## Calculated transverse speed of sound and formation energy for crystals of space group C2/m that contain tellurium

Below you will find 12 crystals of space group C2/m that contain tellurium. Their transverse speed of sound and formation energy were calculated with PET-MAD-S 1.6, and UPET 0.3.1 was the program used.

```
crystal       transverse speed of sound (km/s)  formation energy (eV/atom)
Cs2BiSbTe4                                1.49                       -0.69
Tl2BiSbTe4                                1.39                       -0.33
Cd5PbTe6                                  1.73                       -0.43
CdPb5Te6                                  1.54                       -0.50
Cu3SbTe4                                  1.64                        0.01
AlGaTe3                                   1.99                       -0.39
In2BiSbTe4                                1.52                       -0.27
Sn5PbTe6                                  1.77                       -0.32
K2BiSbTe4                                 1.62                       -0.69
Cs2LaYZn2Te6                              1.48                       -1.37
Sc4Te3Se                                  2.49                       -1.44
Sn6Te2Se3S                                1.93                       -0.35
```

The highest formation energy belongs to Cu3SbTe4, at 0.01 eV/atom. At the other end sits Sc4Te3Se, whose formation energy of -1.44 eV/atom is the lowest in the table. Comparing formation energy and transverse speed of sound in this table, no clear relation between the two appears.